This table contains 13 crystals that contain titanium. For each, the transverse speed of sound and shear modulus were calculated with PBEsol in VASP.

\begin{tabular}{lrr}
\hline
crystal & transverse speed of sound (km/s) & shear modulus (GPa) \\
\hline
TiCu4Ru (F-43m) & 2.39 & 51.8 \\
Ti2NCl (P-3m1) & 3.88 & 72.6 \\
Ti2Ag (I4/mmm) & 2.61 & 46.5 \\
TiNiSb (half-Heusler) & 2.93 & 64.1 \\
TiO2 (rutile) & 5.11 & 110.2 \\
TiSiO4 (Pmmm) & 5.73 & 138.6 \\
Sc7Ti (P-6m2) & 3.29 & 36.0 \\
TiSnO3 (P4mm) & 2.64 & 38.4 \\
HfTi2VN4 (Pmm2) & 4.31 & 153.0 \\
TiZnO3 (C2/m) & 2.99 & 41.6 \\
BaTiS3 (P3m1) & 2.40 & 23.7 \\
Ti6Co2NiW3 (Cmmm) & 2.57 & 65.2 \\
LiTi2N3 (Cmcm) & 4.48 & 73.4 \\
\hline
\end{tabular}

Across the table, the transverse speed of sound mostly increases with the shear modulus. Compared with Sc7Ti, Ti6Co2NiW3 has a higher shear modulus (65.2 GPa against 36.0 GPa) but a transverse speed of sound that is lower (2.57 km/s against 3.29 km/s). This pair runs against the tendency. The comparison of TiCu4Ru with TiSnO3 gives a further exception. Although the shear modulus of TiCu4Ru is higher (51.8 GPa against 38.4 GPa), its transverse speed of sound is lower than that of TiSnO3 (2.39 km/s against 2.64 km/s). The transverse speed of sound ranges from 2.39 km/s for TiCu4Ru to 5.73 km/s for TiSiO4.